# Band gaps computed for a set of crystals of space group Pmm2 that contain copper

For 6 crystals of space group Pmm2 that contain copper, the band gaps were calculated with rSCAN in GPAW and are given in the table. The crystal structures had been relaxed beforehand with a different method, r2SCAN. The mean atomic mass is fixed by the formula of each crystal.

| crystal | band gap (eV) | mean atomic mass (u) |
|---|---|---|
| AlCuSeS | 1.5 | 50.4 |
| GaCuSeS | 0.5 | 61.1 |
| InCuSeS | 0.2 | 72.3 |
| TiNbCu6 | 0.0 | 65.3 |
| TiCu6Mo | 0.0 | 65.6 |
| TlCuSeS | 0.0 | 94.7 |

Along the series AlCuSeS 1.5 eV, GaCuSeS 0.5 eV, InCuSeS 0.2 eV, TlCuSeS 0.0 eV, each step down the group lowers the band gap. Most crystals with a higher mean atomic mass show a smaller band gap. InCuSeS and TiNbCu6 are one exception to this tendency: InCuSeS has the higher mean atomic mass (72.3 u against 65.3 u), yet its band gap is larger (0.2 eV against 0.0 eV).